### Computed ionisation energy, minimum direct gap, surface energy and electron affinity of films that contain zinc

Here we look at 15 films that contain zinc. For each one the table gives ionisation energy, minimum direct gap, surface energy and electron affinity, calculated with PBE using the unnamed code.

```
crystal,crystal structure,film,ionisation energy (eV),minimum direct gap (eV),surface energy (J/m²),electron affinity (eV)
Zn4Te2SeS(010),Cm,4.2 Å,5.663,2.479,0.185,3.2
ZnCd4Te5(100),Imm2,9.2 Å,5.303,1.436,0.198,3.9
ZnBe3Te2S2(11-20),R3m,3.8 Å,5.983,3.227,0.226,2.8
ZnCd2Se2S(100),I-4m2,4.2 Å,5.739,1.967,0.238,3.8
ZnCdSe2(11-20),R3m,12.6 Å,5.683,1.315,0.241,4.4
MgZn3Se2S2(11-20),P3m1,4.0 Å,6.137,2.856,0.259,3.3
Zn3CdS4(11-20),P3m1,3.9 Å,6.184,2.676,0.264,3.5
MgZnSeS(11-20),P3m1,8.1 Å,6.156,2.591,0.304,3.6
ZnS(11-20),wurtzite,7.7 Å,6.224,2.646,0.363,3.6
ZnBe3TeSe2S(010),Cm,7.6 Å,6.034,1.951,0.465,4.1
MgZnCd2S2O2(110),Amm2,7.0 Å,5.628,1.506,0.635,4.2
ZnSnO3(001),C2/m,15.3 Å,7.702,1.671,0.768,6.0
ZnGeN2(11-20),R3m,9.7 Å,5.339,0.309,1.060,5.0
ZnAlInO4(11-20),R3m,4.9 Å,5.709,1.298,1.117,4.5
Mg3ZnO4(11-20),R-3m,4.5 Å,4.318,0.641,2.036,3.7
```

Compare the columns for ionisation energy and minimum direct gap. Where the ionisation energy is higher, the minimum direct gap is mostly larger too. The tendency does not hold everywhere. Take ZnSnO3(001) and ZnBe3Te2S2(11-20). The ionisation energy of ZnSnO3(001) is 7.702 eV and that of ZnBe3Te2S2(11-20) is 5.983 eV, so ZnSnO3(001) has the higher ionisation energy. Even so, the minimum direct gap of ZnSnO3(001) is smaller than that of ZnBe3Te2S2(11-20), 1.671 eV compared with 3.227 eV. Zn4Te2SeS(010) and ZnAlInO4(11-20) have nearly the same ionisation energy, 5.663 eV and 5.709 eV. Their values of minimum direct gap, however, differ clearly: 2.479 eV against 1.298 eV.